Calculated formation energy and effective hole mass of crystals of space group Pn-3m

Here we compare 10 crystals of space group Pn-3m. For each one the table gives the formation energy and effective hole mass. The values come from PBEsol calculations in VASP.

| crystal | formation energy (eV/atom) | hole mass (mₑ) |
|---|---|---|
| Cu2O | −0.4089 | 0.346 |
| Mg3As2 | −0.4411 | 0.493 |
| Mg3P2 | −0.4717 | 0.610 |
| Na3LiTe2 | −0.8941 | 0.591 |
| Rb3LiO2 | −0.9214 | 2.931 |
| NaLi3Te2 | −0.9482 | 0.510 |
| Cs3RbO2 | −0.9956 | 1.972 |
| K3LiO2 | −1.0518 | 3.841 |
| Ca2Cl3F | −2.6620 | 0.897 |
| Ba2Cl3F | −2.8445 | 1.254 |

The formation energy and the effective hole mass tend to move in opposite directions. A higher formation energy usually goes with a smaller effective hole mass. An exception is Rb3LiO2 against Ca2Cl3F: Rb3LiO2 has the higher formation energy of the two (−0.9214 eV/atom against −2.6620 eV/atom), yet its effective hole mass of 2.931 mₑ is larger than that of Ca2Cl3F (0.897 mₑ).